This memo covers 19 films with (001) faces that contain oxygen. For each one the table gives mean nearest-neighbour distance, ionisation energy and minimum direct gap, as calculated with PBEsol in VASP.

| crystal | crystal structure | film | mean nearest-neighbour distance (Å) | ionisation energy (eV) | minimum direct gap (eV) |
|---|---|---|---|---|---|
| LiGaO2(001) | P4_12_12 | 6.4 Å | 1.82 | 6.4 | 2.68 |
| YAsO4(001) | I4_1/a | 11.1 Å | 1.81 | 7.4 | 3.70 |
| ScTaO4(001) | P2/c | 10.2 Å | 1.93 | 6.7 | 3.30 |
| TaNO(001) | P2_1/c | 5.1 Å | 1.94 | 6.9 | 1.92 |
| NbNO(001) | P2_1/c | 5.1 Å | 1.91 | 6.9 | 1.66 |
| HfSO(001) | P2_13 | 8.5 Å | 2.13 | 5.1 | 2.39 |
| TeO2(001) | – | 9 Å, Te at the surface | 1.89 | 5.3 | 2.61 |
| Sb2O3(001) | Pccn | 8.1 Å | 2.01 | 5.8 | 2.14 |
| HfTiSeO3(001) | – | 7 Å, Se at the surface | 2.03 | 6.1 | 1.44 |
| Al2Ga2SiO8(001) | C2/m | 7.4 Å | 1.80 | 6.7 | 1.67 |
| BaCeO3(001) | Pnma | 12.4 Å | 2.27 | 5.1 | 2.08 |
| Bi2O3(001) | P-42_1c | 5.5 Å | 2.12 | 6.5 | 2.52 |
| Si2Sn3O10(001) | – | 8 Å, Si at the surface | 1.81 | 7.7 | 0.68 |
| Na2SO4(001) | Fddd | 15.4 Å | 1.73 | 7.0 | 4.92 |
| SnO2(001) | – | 8 Å, Sn at the surface | 2.01 | 6.5 | 0.55 |
| BaGeO3(001) | P2_12_12_1 | 6.4 Å | 1.93 | 5.3 | 3.64 |
| AlGaCu2O4(001) | Pnnm | 5.8 Å | 1.83 | 4.9 | 1.16 |
| NaClO4(001) | Cmcm | 3.6 Å | 1.63 | 7.4 | 5.91 |
| Sr2TiO4(001) | I4/mmm | 6.3 Å | 2.15 | 4.1 | 2.01 |

Sorting by ionisation energy mostly sorts by mean nearest-neighbour distance in reverse: crystals with a higher ionisation energy generally show a smaller mean nearest-neighbour distance. Bi2O3(001) and AlGaCu2O4(001) are a case where it does not hold. Bi2O3(001) has 6.5 eV for ionisation energy and AlGaCu2O4(001) has 4.9 eV, yet the mean nearest-neighbour distance of Bi2O3(001) is larger, at 2.12 Å against 1.83 Å. Likewise, TaNO(001) has a higher ionisation energy than LiGaO2(001) (6.9 eV against 6.4 eV), but a mean nearest-neighbour distance that is larger (1.94 Å against 1.82 Å). The highest ionisation energy in the table belongs to Si2Sn3O10(001), at 7.7 eV, and the lowest to Sr2TiO4(001), at 4.1 eV.